### Band gaps of crystals that contain zinc

We have now calculated the band gaps for 11 crystals that contain zinc, using r2SCAN+D3(BJ) in GPAW 26.7.0, and the results are collected in the table. Before these calculations, we relaxed all structures with r2SCAN. The mean atomic mass needs no calculation, since the formula fixes it.

```
crystal      structure  band gap (eV)  mean atomic mass (u)
ZnPbSeS         P4/mmm           0.00                    96
ZnHg2Se3          P3m1           0.00                   117
ZnSe         NiAs type           0.00                    72
Zn3HgTe4          P3m1           0.88                   113
ZnCd4HgTe6          Pm           0.88                   123
K4ZnAs2           R-3m           1.13                    53
Zn3Al2N4          C2/c           1.57                    34
Mg2Zn3O5          Imm2           1.94                    32
Na6ZnSe4        P6_3mc           2.30                    47
MgZnSi2GeO8         Cm           3.18                    27
Li6ZnS4         P6_3mc           3.51                    21
```

As a rough rule here, the larger the band gap, the lower the mean atomic mass. A case that breaks the pattern is ZnCd4HgTe6 next to ZnPbSeS. Its band gap is larger, 0.88 eV compared with 0.00 eV, and still its mean atomic mass is higher, 123 u compared with 96 u.